# Calculated defect formation energy and maximum shift of a host atom of point defects in crystals that contain germanium

The table below lists the defect formation energy and maximum shift of a host atom of 19 point defects in crystals that contain germanium, as calculated with PET-OMat-S in UPET 0.3.1.

| crystal | crystal structure | defect | defect formation energy (eV) | max. shift of a host atom (Å) |
|---|---|---|---|---|
| GePbC2 | P-4m2 | C vacancy, cell of 31 atoms | -0.61 | 0.193 |
| Si2Ge3Sn | P3m1 | Ge-on-Sn antisite (site 1 of 2), cell of 48 atoms | -0.31 | 0.143 |
| Si3Ge2C | P3m1 | Cu interstitial, cell of 37 atoms | -0.31 | 1.260 |
| Si4GeSn3 | P-43m | Si-on-Ge antisite, cell of 32 atoms | 0.06 | 0.055 |
| ZnNi2Ge | Heusler | Ni-on-Zn antisite, cell of 32 atoms | 0.08 | 0.068 |
| Si4Ge3Sn2C3 | P3m1 | C vacancy (site 2 of 3), cell of 35 atoms | 0.24 | 0.603 |
| Si7Ge7Sn2 | C2 | Sn-on-Si antisite (next to 1 Ge and 3 Si), cell of 32 atoms | 0.30 | 0.192 |
| Ni4SiGe | Pmn2_1 | Ge-on-Si antisite, cell of 24 atoms | 0.71 | 0.051 |
| Si3GePb3C5 | P3m1 | Si vacancy (site 3 of 3), cell of 35 atoms | 0.77 | 0.555 |
| Co2SiGe | P2_1 | Co vacancy (next to 6 Co, 3 Ge and 4 Si), cell of 31 atoms | 1.09 | 0.113 |
| Zr2HfGeS8 | P-42m | S vacancy (3-fold site), cell of 23 atoms | 1.46 | 1.097 |
| Si2GeC | Pmm2 | Si vacancy (next to 2 C), cell of 31 atoms | 1.62 | 0.549 |
| GeBiSbTe4 | – | Te vacancy (next to 3 Bi and 3 Ge), sheet, cell of 27 atoms | 1.89 | 0.391 |
| Ge2Sn3C | P3m1 | Sn vacancy (next to 1 C), cell of 23 atoms | 2.06 | 0.624 |
| SiGe3 | P-4m2 | Ge vacancy (next to 2 Ge and 2 Si), cell of 31 atoms | 2.91 | 0.436 |
| Si2Ge | P3m1 | Si vacancy (site 3 of 8), cell of 47 atoms | 3.19 | 0.496 |
| Si5Ge3 | Amm2 | Si vacancy (next to 4 Si), +4.5% biaxial strain in the (001) plane, cell of 31 atoms | 3.60 | 0.198 |
| Si5Ge | Imm2 | Ge interstitial, cell of 31 atoms | 3.69 | 0.161 |
| Ge3N4 | P6_3/m | N interstitial, cell of 43 atoms | 4.53 | 0.433 |

No crystal in the table exceeded the Cu interstitial in Si3Ge2C in maximum shift of a host atom (1.260 Å), and none fell below the Ge-on-Si antisite in Ni4SiGe (0.051 Å). The defect formation energy and the maximum shift of a host atom did not appear to be related in any clear way for these crystals. For the 6 crystals in the table that contain carbon, the maximum shift of a host atom averaged 0.631 Å. The remaining crystals averaged 0.295 Å. The defects considered here were neutral. Their energies were calculated for atoms exchanged with the pure elements.